### Point defects in crystals that contain oxygen: maximum atomic spin moment and gap between filled and empty levels

Listed below are 12 point defects in crystals that contain oxygen. For each, the maximum atomic spin moment and gap between filled and empty levels were calculated with PBEsol, using the unnamed code.

| crystal | crystal structure | defect | max. spin moment of an atom (μB) | gap between filled and empty levels (eV) |
|---|---|---|---|---|
| Hf2SiGeO8 | I-4m2 | 3.12% N | 0.5 | 0.71 |
| HfO2 | P4_2/nmc | 12.5% Co | 3.0 | 0.60 |
| SrAl4O7 | C2/c | P-doped, cell of 24 atoms | 0.4 | 0.42 |
| NbSbO4 | Pna2_1 | 12.5% Sn | 0.1 | 0.26 |
| ScTaPb2O6 | Amm2 | In-doped, cell of 40 atoms | 0.2 | 0.25 |
| ThTi2O6 | C2/c | H interstitial, cell of 37 atoms | 0.2 | 0.14 |
| BaScIO2 | Cmcm | Te-doped, cell of 30 atoms | 0.6 | 0.02 |
| KTaO3 | cubic perovskite | O vacancy, cell of 39 atoms | 0.0 | 0.00 |
| BaLa2PdO5 | P4/mbm | P-doped, cell of 36 atoms | 0.3 | 0.00 |
| ZrO2 | P2_1/c | 25% Ru | 1.2 | 0.00 |
| ScVO4 | I4_1/amd | Hf-doped, cell of 48 atoms | 0.1 | 0.00 |
| Sc2AlInO6 | R3 | Ti-doped, cell of 40 atoms | 0.6 | 0.00 |

These data show no clear dependence of the gap between filled and empty levels on the maximum atomic spin moment.